Below are surface energy and mean nearest-neighbour distance for 17 films that contain niobium. They come from calculations with MACE-MPA-0, carried out in MACE.

| crystal | crystal structure | film | surface energy (J/m²) | mean nearest-neighbour distance (Å) |
|---|---|---|---|---|
| TiNbB2(010) | Amm2 | 9.9 Å | 3.1 | 2.075 |
| HfNbCN(11-20) | R3m | 6.4 Å | 2.5 | 2.103 |
| Nb2AlC(10-10) | P6_3/mmc | 8.0 Å | 2.5 | 2.291 |
| NbAlN2(11-20) | R-3m | 4.3 Å | 2.3 | 2.079 |
| NbCo3(111) | Cu3Au type | 8.3 Å | 2.2 | 2.508 |
| NbVN2(100) | Imm2 | 4.3 Å | 2.0 | 2.027 |
| TaNbAs4(010) | Cm | 10.1 Å | 1.6 | 2.573 |
| NbNiSi(101) | P4_2/mmc | 9.9 Å | 1.5 | 2.349 |
| TiNbGe4(110) | F222 | 6.6 Å | 1.5 | 2.589 |
| Ta2NbGe6(001) | C222 | 13.6 Å | 1.5 | 2.685 |
| Ti3NbN4(110) | P4/mmm | 4.3 Å | 1.4 | 2.128 |
| NbMnP2(10-10) | P-3m1 | 8.6 Å | 1.3 | 2.370 |
| TiNbGe2(010) | Cmmm | 4.7 Å | 1.0 | 2.630 |
| NbS(11-20) | NiAs type | 8.1 Å | 0.9 | 2.450 |
| NbMnGe4(100) | C2/m | 8.4 Å | 0.8 | 2.615 |
| LaNbO4(001) | I4_1/a | 14.7 Å | 0.7 | 1.984 |
| LaNbSi2O8(100) | I-4m2 | 6.9 Å | 0.4 | 1.743 |

In this table I see no clear relation between mean nearest-neighbour distance and surface energy. HfNbCN(11-20) and Ti3NbN4(110) are almost equal in mean nearest-neighbour distance, at 2.103 Å and 2.128 Å, but clearly apart in surface energy, at 2.5 J/m² and 1.4 J/m². TiNbB2(010) has the highest surface energy here, at 3.1 J/m², and LaNbSi2O8(100) the lowest, at 0.4 J/m².